### Density of states near the Fermi level and volume per atom of crystals of three elements

Calculated values of density of states near the Fermi level and volume per atom are reported here for 18 crystals of three elements. They were obtained with VASP at the TM level.

| crystal | structure | DOS within 0.2 eV of the Fermi level (states/eV per atom) | volume per atom (Å³) |
|---|---|---|---|
| SrPd2O6 | P-31m | 1.101 | 13.88 |
| V3WSi2 | Fmm2 | 0.994 | 13.42 |
| LaZnSi | P6_3/mmc | 0.732 | 21.87 |
| CaNi2Ge2 | I4/mmm | 0.635 | 16.03 |
| Ti6Si2Ge | P-62m | 0.591 | 15.66 |
| Mo6Si2Ge | P-62m | 0.569 | 14.74 |
| HfNbN2 | Pmm2 | 0.551 | 11.27 |
| TlCuO2 | P6_3/mmc | 0.536 | 15.37 |
| TaW2N3 | R32 | 0.468 | 10.41 |
| Ta3VC4 | Pm-3m | 0.435 | 10.60 |
| CaCo2Ge2 | I4/mmm | 0.405 | 15.66 |
| TiSiGe | F222 | 0.366 | 14.58 |
| MgInSb | half-Heusler | 0.358 | 28.30 |
| ScWO4 | Cmmm | 0.326 | 11.77 |
| MoSiGe | F222 | 0.298 | 14.04 |
| ZrTa3C4 | Pm-3m | 0.284 | 11.41 |
| MgCuSb | half-Heusler | 0.139 | 19.22 |
| Al3AsN2 | I-4m2 | 0.074 | 13.57 |

The values of volume per atom span the interval between 10.41 Å³, for TaW2N3, and 28.30 Å³, for MgInSb. The density of states near the Fermi level and the volume per atom do not appear to be correlated in any obvious way for these crystals.